# Table of shear modulus, Debye temperature and mean nearest-neighbour distance for crystals of the Cu3Au type

For 6 crystals of the Cu3Au type, shear modulus, Debye temperature and mean nearest-neighbour distance were calculated with PBE in GPAW 26.7.0 and are given in the table.

```
crystal  shear modulus (GPa)  elastic Debye temperature (K)  mean nearest-neighbour distance (Å)
InCu3                   35.3                            276                               2.7337
Pd3Ir                   84.2                            330                               2.7680
NbZn3                   73.5                            407                               2.7792
MnNi3                   95.0                            494                               2.5219
PdRu3                  158.9                            497                               2.7101
Ni3Si                  106.1                            552                               2.4803
```

- Where the Debye temperature was higher, the mean nearest-neighbour distance was mostly smaller.
- NbZn3 and InCu3 did not fit the tendency. NbZn3 had the higher Debye temperature, 407 K against 276 K, and still the larger mean nearest-neighbour distance, 2.7792 Å against 2.7337 Å.
- The mean nearest-neighbour distance ranged from 2.4803 Å for Ni3Si to 2.7792 Å for NbZn3.